**Table of maximum zone-centre phonon frequency without LO shift and formation energy for a set of crystals that contain manganese**

For 10 crystals that contain manganese, the maximum zone-centre phonon frequency without LO shift and formation energy have been calculated with SevenNet-l3i5, using SevenNet 0.13.0. The results are collected in the table below. The mean atomic mass is given by the composition and is therefore independent of the calculations reported here.

```
crystal      structure  mean atomic mass (u)  max. phonon at Γ, no LO shift (cm⁻¹)  formation energy (eV/atom)
Mn3Co2Pt5         P2/m                   126                                   275                     −0.2550
MnFe2Pd5Pt4       Pmmm                   123                                   230                     −0.1899
MnPtGe        P6_3/mmc                   108                                   219                     −0.3353
Mn2NiTe4        spinel                    97                                   219                     −0.1648
BaMnCu2         P4/mmm                    80                                   212                      0.2901
Mn2Ni4HgSi        R-3m                    72                                   330                     −0.1589
TiMnGa2           Cmmm                    61                                   274                     −0.3688
Mn3Co4Ni          Amm2                    57                                   346                     −0.0087
Mn3AlC           Pm-3m                    41                                   763                     −0.2662
MnCoB2           I-4m2                    34                                   613                     −0.4237
```

The maximum zone-centre phonon frequency without LO shift ranges from 212 cm⁻¹ for BaMnCu2 to 763 cm⁻¹ for Mn3AlC. In general, the higher the mean atomic mass, the lower the maximum zone-centre phonon frequency without LO shift, with some exceptions. This does not hold for Mn3Co2Pt5 and BaMnCu2. The mean atomic mass is 126 u for Mn3Co2Pt5 and 80 u for BaMnCu2, while the maximum zone-centre phonon frequency without LO shift is 275 cm⁻¹ and 212 cm⁻¹, so the maximum zone-centre phonon frequency without LO shift of Mn3Co2Pt5 is higher.